Table of volume per atom, net spin moment per atom, density of states near the Fermi level and degree of spin polarisation near the Fermi level for crystals that contain chromium

6 crystals that contain chromium with their volume per atom, net spin moment per atom, density of states near the Fermi level and degree of spin polarisation near the Fermi level, calculated with PBE in VASP 6.6.1. PBE generally yields volumes a little larger than measured ones, and densities correspondingly a little too low.

```
crystal     structure  volume per atom (Å³)  net moment per atom (μB)  DOS within 0.2 eV of the Fermi level (states/eV per atom)  degree of spin polarisation (%)
CrAlNi6        P4/mmm                11.201                     0.168                                                       1.14                             60.4
Cr2SbP          P-6m2                16.743                     1.147                                                       0.75                             15.5
LaCrO3       P6_3/mmc                14.309                     0.600                                                       0.62                            100.0
MnCrSe2         P-3m1                18.465                     1.883                                                       0.53                              6.7
Hf2CrMoN4        P4mm                10.759                     0.403                                                       0.47                              5.0
Ti2Cr2MoN5        R3m                 9.395                     0.446                                                       0.35                             26.8
```

On the whole, the larger the net spin moment per atom, the larger the volume per atom. For Ti2Cr2MoN5 the net spin moment per atom is larger than for CrAlNi6 (0.446 μB, 0.168 μB), but the volume per atom is smaller (9.395 Å³, 11.201 Å³). The largest volume per atom belongs to MnCrSe2 at 18.465 Å³, the smallest volume per atom to Ti2Cr2MoN5 at 9.395 Å³.